Results for crystals that contain molybdenum: formation energy, elastic constant C33 and volume per atom

For 8 crystals that contain molybdenum, we calculated formation energy, elastic constant C33 and volume per atom with PET-OMAD-S as implemented in UPET, and the results are collected below.

| crystal | formation energy (eV/atom) | C33 (GPa) | volume per atom (Å³) |
|---|---|---|---|
| MoSiC (I4mm) | 0.29 | 268 | 11.6 |
| Al5Mo (P6_322) | -0.23 | 275 | 15.1 |
| NbMoSi (P-62m) | -0.60 | 299 | 15.1 |
| TaMo4CN4 (P-6m2) | -0.65 | 652 | 10.1 |
| NbMo3N4 (P-3m1) | -0.76 | 703 | 10.0 |
| Zr2MoC2N (P3m1) | -0.88 | 411 | 11.5 |
| AlMoN2 (R-3m) | -0.90 | 668 | 9.0 |
| V3MoN4 (P-6m2) | -1.23 | 803 | 8.7 |

Of all entries, V3MoN4 has the highest elastic constant C33, at 803 GPa, and MoSiC the lowest, at 268 GPa. For most of these crystals, a larger volume per atom goes along with a lower elastic constant C33. The tendency does not hold for NbMoSi and MoSiC. The volume per atom is 15.1 Å³ for NbMoSi and 11.6 Å³ for MoSiC, while the elastic constant C33 is 299 GPa and 268 GPa respectively, so the elastic constant C33 of NbMoSi is higher. A mean elastic constant C33 of 647 GPa holds for the 5 crystals that contain nitrogen, while the rest average 281 GPa.